## Comparing maximum atomic spin moment, distance to the site's neighbours and change in volume per atom across point defects in crystals that contain cadmium

The table lists the maximum atomic spin moment, distance to the site's neighbours and change in volume per atom of 9 point defects in crystals that contain cadmium. All values were calculated with PBEsol in the unnamed code.

```
crystal     crystal structure                                           defect  max. spin moment of an atom (μB)  mean distance to neighbours (Å)  change in volume (%)
CdSiN2                 Pna2_1                        C-doped, cell of 32 atoms                              0.29                           1.8357                  0.87
CdSiSnO5                 C2/c                       Ga-doped, cell of 32 atoms                              0.16                           1.8371                  1.70
Mg2ZnCd3O6                 Cm                       Ag-doped, cell of 24 atoms                              0.25                           2.1773                 -1.22
CdF2                   I4/mmm  2.5% O, −1.2% biaxial strain in the (001) plane                              0.65                           2.2786                  0.08
CdSiP2                  I-42d                       Fe-doped, cell of 40 atoms                              2.89                           2.3231                 -1.48
CdGeP2                  I-42d                       Ta-doped, cell of 32 atoms                              0.37                           2.3812                  0.81
CdSe                 wurtzite                       Mn-doped, cell of 36 atoms                              4.23                           2.5049                 -0.91
CdTe                   P3_121                                         8.33% Mn                              4.16                           2.7159                 -1.17
Mn3Cd2Te5                 R3m                       Bi-doped, cell of 30 atoms                              4.30                           3.0717                  0.79
```

In the table, the distance to the site's neighbours ranges from 1.8357 Å for C-doped CdSiN2 to 3.0717 Å for Bi-doped Mn3Cd2Te5. So Bi-doped Mn3Cd2Te5 has the largest distance to the site's neighbours and C-doped CdSiN2 the smallest distance to the site's neighbours. In most cases, a larger maximum atomic spin moment goes with a larger distance to the site's neighbours. There may be exceptions. Compare C-doped CdSiN2 with Ga-doped CdSiSnO5. The maximum atomic spin moment is larger for C-doped CdSiN2 (0.29 μB) than for Ga-doped CdSiSnO5 (0.16 μB). But the distance to the site's neighbours of C-doped CdSiN2 (1.8357 Å) is smaller than that of Ga-doped CdSiSnO5 (1.8371 Å). The maximum atomic spin moment of Mn-doped CdSe (4.23 μB) is close to that of Bi-doped Mn3Cd2Te5 (4.30 μB). The distance to the site's neighbours is not close, though. It is 2.5049 Å for Mn-doped CdSe and 3.0717 Å for Bi-doped Mn3Cd2Te5. 3 crystals in the table contain silicon. Their mean distance to the site's neighbours is 1.9986 Å. The other crystals have a mean distance to the site's neighbours of 2.5216 Å.